Below are 9 crystals of space group P-42_1m. Their maximum zone-centre phonon frequency without LO shift, volume per atom and effective hole mass were computed at the PBE level with VASP 6.6.1.

```
crystal  max. phonon at Γ, no LO shift (cm⁻¹)  volume per atom (Å³)  hole mass (mₑ)
WSe3                                    344.9                  43.2            1.54
HfSnO4                                  747.9                  12.7            1.77
ZrGeO4                                  765.4                  11.4            2.02
TiGeO4                                  773.4                  10.2            1.73
HfTiO4                                  777.2                  11.7            2.49
SnSiO4                                  815.7                  10.2            1.58
TiSiO4                                  834.0                   9.3            1.93
SiGeO4                                  847.4                   8.9            1.33
HfSiO4                                  849.2                  10.3            2.22
```

A tendency appears when we sort by the maximum zone-centre phonon frequency without LO shift. As the maximum zone-centre phonon frequency without LO shift becomes higher, the volume per atom mostly becomes smaller. An exception to the trend: HfSiO4 has a higher maximum zone-centre phonon frequency without LO shift than TiSiO4 (849.2 cm⁻¹ against 834.0 cm⁻¹), but a larger volume per atom (10.3 Å³ against 9.3 Å³). For HfSiO4 the maximum zone-centre phonon frequency without LO shift is 849.2 cm⁻¹, the highest value in the table. For WSe3 it is 344.9 cm⁻¹, the lowest value.